## Crystals of four elements: Young's modulus and volume per atom

We calculated the Young's modulus and volume per atom of 7 crystals of four elements with r2SCAN, using the unnamed code. The table collects the results.

\begin{tabular}{lrrr}
\hline
crystal & structure & Young's modulus (GPa) & volume per atom (Å³) \\
\hline
BaSr3Sb2O & I4mm & 65 & 32.10 \\
YSc3Pt4Bi4 & P-43m & 124 & 23.36 \\
YSc2InAs4 & I4/mmm & 120 & 22.48 \\
LiInCo4Se8 & F-43m & 95 & 19.53 \\
TiTaAlRu & P4mm & 168 & 15.87 \\
VMoSiGe3 & Cm & 328 & 14.32 \\
TaVWC2 & R3m & 397 & 11.44 \\
\hline
\end{tabular}

The volume per atom ranges from 11.44 Å³ for TaVWC2 up to 32.10 Å³ for BaSr3Sb2O. Crystals with a higher Young's modulus mostly have a smaller volume per atom. LiInCo4Se8 and YSc3Pt4Bi4 are one counterexample. The Young's modulus of YSc3Pt4Bi4 (124 GPa) is higher than that of LiInCo4Se8 (95 GPa), but the volume per atom of YSc3Pt4Bi4 (23.36 Å³) is larger than that of LiInCo4Se8 (19.53 Å³).